### Defect formation energy, maximum shift of a host atom and outward shift of the neighbours in a set of tantalum vacancies

The values in the following table are defect formation energy, maximum shift of a host atom and outward shift of the neighbours for 9 tantalum vacancies, all computed with PBE in Quantum ESPRESSO 7.5.

\begin{tabular}{lrrrrr}
\hline
crystal & crystal structure & defect & defect formation energy (eV) & max. shift of a host atom (Å) & mean outward shift of neighbours (Å) \\
\hline
TaN & WC type & Ta vacancy, cell of 35 atoms & 1.1 & 0.15 & 0.10 \\
TiTaRu2 & Heusler & Ta vacancy, cell of 31 atoms & 1.1 & 0.11 & 0.01 \\
TiTaCN & P4/mmm & Ta vacancy, cell of 31 atoms & 2.5 & 0.12 & 0.01 \\
Ta & bcc & Ta vacancy, cell of 31 atoms & 2.9 & 0.15 & -0.15 \\
Na2TaZnO4 & P-6m2 & Ta vacancy, cell of 31 atoms & 3.2 & 1.55 & 0.74 \\
TaC & P6\_3/mmc & Ta vacancy, cell of 31 atoms & 3.2 & 0.11 & 0.05 \\
TaNb2N3 & P-6m2 & Ta vacancy, cell of 23 atoms & 3.6 & 0.11 & 0.08 \\
Ta3NbC4 & Cmmm & Ta vacancy (site 1 of 2), cell of 31 atoms & 4.2 & 0.09 & 0.03 \\
Ta3VO10 & Amm2 & Ta vacancy (site 3 of 3), cell of 27 atoms & 17.3 & 0.27 & 0.00 \\
\hline
\end{tabular}

Outward shift of the neighbours and defect formation energy do not appear to be connected in any clear way here. Here the defects carry no charge, and the energies assume that atoms are exchanged with the pure elements.